## Films that contain zinc and their ionisation energy, electron affinity and minimum direct gap

We calculated the ionisation energy, electron affinity and minimum direct gap of 18 films that contain zinc at the LDA level with CP2K. The values are listed in the table below. The atomic positions and cell parameters used were those obtained from a previous PBE relaxation.

\begin{tabular}{lrrrrr}
\hline
crystal & crystal structure & film & ionisation energy (eV) & electron affinity (eV) & minimum direct gap (eV) \\
\hline
MgZnCdO3(11-20) & P3m1 & 9.4 Å & 5.458 & 4.76 & 0.73 \\
Mg3Zn4Cd2O9(010) & – & 15 Å, Cd at the surface & 5.773 & 4.97 & 0.81 \\
MgZnO2(11-20) & R-3m & 9.1 Å & 5.200 & 4.28 & 0.93 \\
Mg2ZnO3(001) & Immm & 9.1 Å & 4.565 & 3.44 & 1.12 \\
ZnCd2Hg2Te5(11-20) & R3m & 6.9 Å & 5.337 & 4.17 & 1.17 \\
Mg2Zn3SnSe3S3(10-10) & P31m & 12.1 Å & 5.105 & 3.70 & 1.41 \\
ZnCd3Se2S2(010) & Cm & 8.4 Å & 5.957 & 4.50 & 1.46 \\
ScZnInO4(11-20) & R3m & 6.9 Å & 5.851 & 4.23 & 1.62 \\
Zn2Hg2TeSe2S(11-20) & R3m & 4.3 Å & 5.761 & 4.04 & 1.72 \\
ZnCdHgS3(11-20) & P3m1 & 4.1 Å & 6.075 & 4.20 & 1.87 \\
Zn3Cd2TeSe4(100) & Imm2 & 4.2 Å & 5.717 & 3.75 & 1.97 \\
MgZnSe2(11-20) & R3m & 8.3 Å & 6.064 & 4.01 & 2.05 \\
ZnCdSe2(11-20) & R3m & 4.2 Å & 5.965 & 3.87 & 2.09 \\
MgZnSeS(11-20) & P3m1 & 12.1 Å & 6.107 & 3.99 & 2.11 \\
Zn5Te2Se2S(11-20) & R3m & 4.1 Å & 5.830 & 3.35 & 2.48 \\
ZnS(11-20) & R3m & 5.8 Å & 6.240 & 3.76 & 2.48 \\
ZnCdSeS(11-20) & P3m1 & 4.1 Å & 6.256 & 3.77 & 2.49 \\
Cs2CaZnBr6(110) & Fm-3m & 15.7 Å & 6.675 & 4.18 & 2.49 \\
\hline
\end{tabular}

The ionisation energy ranges from 4.565 eV for Mg2ZnO3(001) to 6.675 eV for Cs2CaZnBr6(110). Crystals with a larger minimum direct gap generally also have a higher ionisation energy, although the trend is not without exceptions.

A comparison of Zn5Te2Se2S(11-20) and ZnCdHgS3(11-20) runs against this tendency. Zn5Te2Se2S(11-20) has the larger minimum direct gap of the two (2.48 eV against 1.87 eV), while its ionisation energy (5.830 eV) is lower than that of ZnCdHgS3(11-20) (6.075 eV). Mg2Zn3SnSe3S3(10-10) and Mg3Zn4Cd2O9(010) also run counter to the trend: although the minimum direct gap of Mg2Zn3SnSe3S3(10-10) is larger (1.41 eV compared with 0.81 eV), its ionisation energy, at 5.105 eV, is lower than that of Mg3Zn4Cd2O9(010), at 5.773 eV. Averaged over the 5 crystals that contain oxygen, the ionisation energy is 5.369 eV. For the other crystals the average is 5.930 eV.